Table of change in volume per atom and distance to the site's neighbours for point defects in crystals that contain zinc

Using PET-OMat-S as implemented in UPET, the change in volume per atom and distance to the site's neighbours of 11 point defects in crystals that contain zinc were calculated. The results are shown below.

```
crystal      crystal structure                                               defect  change in volume (%)  mean distance to neighbours (Å)
MgZn2CdO4                  R3m                           Sn-doped, cell of 32 atoms                 0.462                           2.2014
Zn5Cd2Se2S5                R3m                                               25% Sb                 1.238                           2.7096
MgZn3Te4                  Amm2     25% Sb, −0.75% biaxial strain in the (001) plane                 1.114                           2.7023
Zn5CdO6                   Pmm2                           Ni-doped, cell of 24 atoms                -0.287                           1.9960
Zn5TeS4                    R3m                            P-doped, cell of 30 atoms                 0.497                           2.3031
Zn5Se2S3                   R3m                                              11.1% P                 0.937                           2.3106
ZnAg2I4                 Pmn2_1                           Ga-doped, cell of 28 atoms                 1.161                           2.7904
ZnHg2Te3                  Imm2                                             16.7% Bi                 1.216                           2.8058
ZnSiN2                    P3m1  11.1% In, −0.75% biaxial strain in the (0001) plane                 0.871                           2.1544
ZnCdTe2                   P3m1                                               25% In                 1.729                           2.8965
MgZnSeS                   Pmm2                                             12.5% As                 0.610                           2.4653
```

Crystals with a larger change in volume per atom mostly also have a larger distance to the site's neighbours. Not every pair follows the pattern. For ZnSiN2 with 11.1% In and P-doped Zn5TeS4, the changes in volume per atom are 0.871 % and 0.497 %, so ZnSiN2 with 11.1% In has the larger change in volume per atom, yet the distances to the site's neighbours are 2.1544 Å and 2.3031 Å, and the distance to the site's neighbours of ZnSiN2 with 11.1% In is the smaller one. The change in volume per atom is largest for ZnCdTe2 with 25% In and smallest for Ni-doped Zn5CdO6, with values of 1.729 % and -0.287 %.